Below you will find 10 crystals that contain copper. Their basal-plane Drude plasma energy and maximum zone-centre phonon frequency without LO shift were computed with PBEsol in VASP.

```
crystal            basal-plane Drude plasma energy (eV)  max. phonon at Γ, no LO shift (cm⁻¹)
Al2Cu (I4/mcm)                                     8.64                                323.95
InCuAg2 (P4/mmm)                                   8.60                                176.66
InCuAu2 (P4/mmm)                                   8.27                                163.19
CdCuSi (P6_3/mmc)                                  7.84                                310.78
SrCu2Ge2 (I4/mmm)                                  5.33                                213.83
SrCuAuGe2 (I-4m2)                                  5.08                                216.43
Nb2CuRu (P4mm)                                     4.48                                237.17
Sc3AlCu2 (P4/mmm)                                  4.06                                290.58
CuPt4Ir (I422)                                     2.75                                321.82
CoCuPdSn (P3m1)                                    1.67                                286.73
```

The maximum zone-centre phonon frequency without LO shift ranges from 163.19 cm⁻¹ for InCuAu2 up to 323.95 cm⁻¹ for Al2Cu. In this table there is no clear relation between maximum zone-centre phonon frequency without LO shift and basal-plane Drude plasma energy. Al2Cu and CuPt4Ir almost match in maximum zone-centre phonon frequency without LO shift, at 323.95 cm⁻¹ and 321.82 cm⁻¹, but differ clearly in basal-plane Drude plasma energy, at 8.64 eV and 2.75 eV.